## Elastic constant C44, elastic constant C13 and volume per atom of crystals that contain strontium

The following table contains calculated values: the elastic constant C44, elastic constant C13 and volume per atom of 14 crystals that contain strontium, obtained with PET-OMAD-S in UPET.

| crystal | structure | C44 (GPa) | C13 (GPa) | volume per atom (Å³) |
|---|---|---|---|---|
| SrAg2Si2 | I4/mmm | 55.3 | 60.9 | 19.53 |
| SrZrB4C4 | P4/m | 85.5 | 51.3 | 9.97 |
| BaSrBi6 | P4/mmm | 24.5 | 37.0 | 31.65 |
| SrGa4 | Fmmm | 13.2 | 35.8 | 20.55 |
| SrZnCdAs2 | P3m1 | 22.8 | 32.3 | 23.56 |
| Sr2CdHg4Sn | R-3m | 8.1 | 31.5 | 25.40 |
| SrMg2ZnIn | I4mm | 26.0 | 30.6 | 25.28 |
| SrLaGe4 | P6/mmm | 29.6 | 29.0 | 24.07 |
| SrGa2 | P6/mmm | 24.9 | 22.6 | 25.02 |
| Sr5Br8Cl2 | P4/n | 13.6 | 18.6 | 29.79 |
| Sr6GaAs5 | P6_3/mcm | 16.7 | 16.7 | 33.27 |
| Sr6TeCN2 | P4/mmm | 25.8 | 15.4 | 25.06 |
| Sr2Hg | I4/mmm | 13.9 | 12.1 | 37.09 |
| Sr2Bi | I4/mmm | 17.9 | 11.6 | 37.84 |

A tendency can be seen in the table: a larger volume per atom mostly comes with a lower elastic constant C13. BaSrBi6 and SrLaGe4 form an exception: with volume per atom values of 31.65 Å³ and 24.07 Å³, the elastic constant C13 of BaSrBi6 (37.0 GPa) is higher than that of SrLaGe4 (29.0 GPa). The volume per atom ranges from 9.97 Å³ for SrZrB4C4 to 37.84 Å³ for Sr2Bi.